**Calculated elastic constant C12, shear modulus and volume per atom of crystals that contain platinum**

The table below lists elastic constant C12, shear modulus and volume per atom for 11 crystals that contain platinum. All values were calculated at the PET-OMAD-S level with UPET.

```
crystal        structure  C12 (GPa)  shear modulus (GPa)  volume per atom (Å³)
PtAs2               Pa-3      76.65                76.97                  17.9
ZnPtGe2            P-3m1      80.90                12.89                  17.6
YPtAs       half-Heusler      90.76                36.91                  21.3
CaZnGaPt             R3m      92.61                26.52                  20.2
PtGe         zinc blende     109.77                 1.50                  21.3
Nb3Pt              Pm-3n     124.76                75.50                  16.9
LiMgPt6           P4/mmm     135.97                87.13                  14.5
Nb3AlPtMo3            R3     136.97                94.08                  16.0
PtMo6Si             Pm-3     143.01               133.32                  14.8
InPt3         Cu3Au type     175.89                61.13                  15.9
GaPt6Bi           P4/mmm     186.30                44.48                  16.0
```

There is a tendency for the shear modulus to be lower in crystals whose volume per atom is larger, with some exceptions. PtAs2 and GaPt6Bi do not follow this tendency. PtAs2 has the larger volume per atom (17.9 Å³ against 16.0 Å³), but its shear modulus (76.97 GPa) is higher than that of GaPt6Bi (44.48 GPa). Another case: with volume per atom values of 21.3 Å³ for YPtAs and 17.6 Å³ for ZnPtGe2, YPtAs has the larger volume per atom, while its shear modulus of 36.91 GPa is higher than the value of 12.89 GPa found for ZnPtGe2.